**Computed mean nearest-neighbour distance, density of states near the Fermi level and density, crystals that contain gallium**

Below are mean nearest-neighbour distance, density of states near the Fermi level and density of 9 crystals that contain gallium. All values come from PBEsol calculations run in VASP 6.6.1.

| crystal | mean nearest-neighbour distance (Å) | DOS within 0.2 eV of the Fermi level (states/eV per atom) | density (g/cm³) |
|---|---|---|---|
| AlGaBSb3 (P3m1) | 2.466 | 0.04 | 5.2 |
| Ga4SbAs2N (Pmm2) | 2.319 | 0.15 | 5.7 |
| GaBSbN3 (Cm) | 1.725 | 0.19 | 6.2 |
| Ga4SbAsN2 (P3m1) | 2.184 | 0.22 | 6.2 |
| Hf2GaC (P6_3/mmc) | 2.416 | 0.29 | 11.5 |
| GaAs (NiAs type) | 2.664 | 0.42 | 6.4 |
| GaInP2 (P4/mmm) | 2.647 | 0.54 | 5.5 |
| Nb2GaRh (Pmmm) | 2.691 | 0.60 | 9.6 |
| YGa6 (Pm-3m) | 2.558 | 0.62 | 4.2 |

Where the mean nearest-neighbour distance is larger, the density of states near the Fermi level is higher in most cases. Not every pair follows this. For AlGaBSb3 the mean nearest-neighbour distance is 2.466 Å, for Ga4SbAsN2 it is 2.184 Å, yet the density of states near the Fermi level of AlGaBSb3, at 0.04 states/eV per atom, is lower than the 0.22 states/eV per atom of Ga4SbAsN2. GaAs against YGa6 breaks the tendency too. The mean nearest-neighbour distance of GaAs is larger (2.664 Å vs. 2.558 Å), but its density of states near the Fermi level, 0.42 states/eV per atom, is lower than the 0.62 states/eV per atom of YGa6. Caveat: the calculations say nothing on whether all these crystals can be made, and some are paper crystals only.